The table lists the density of states near the Fermi level and formation energy of 12 crystals of two elements, calculated with PBE in SIESTA 5.4.2. The mean atomic mass given for each crystal follows from its formula alone.

```
crystal,structure,DOS within 0.2 eV of the Fermi level (states/eV per atom),mean atomic mass (u),formation energy (eV/atom)
Si2Sn,P-3m1,0.3,58.3,0.20
Si9C,Cm,0.0,26.5,0.12
NiIr5,P-6m2,1.3,170.0,0.07
CoGe,CsCl type,0.6,65.8,0.04
W3Mo,Cmmm,0.5,161.9,0.01
MnNi2,I4/mmm,1.0,57.4,-0.02
GaP,rock salt,0.6,50.3,-0.02
In3Au,P4/mmm,0.4,135.4,-0.07
Li3Si,Cu3Au type,0.5,12.2,-0.09
Rh3W,P6_3/mmc,0.8,123.1,-0.28
PtSi,wurtzite,0.3,111.6,-0.35
Pt2Sn3,P6_3/mmc,0.4,149.3,-0.43
```

The formation energy ranges from −0.43 eV/atom for Pt2Sn3 to 0.20 eV/atom for Si2Sn. No clear trend links the mean atomic mass to the formation energy among these crystals.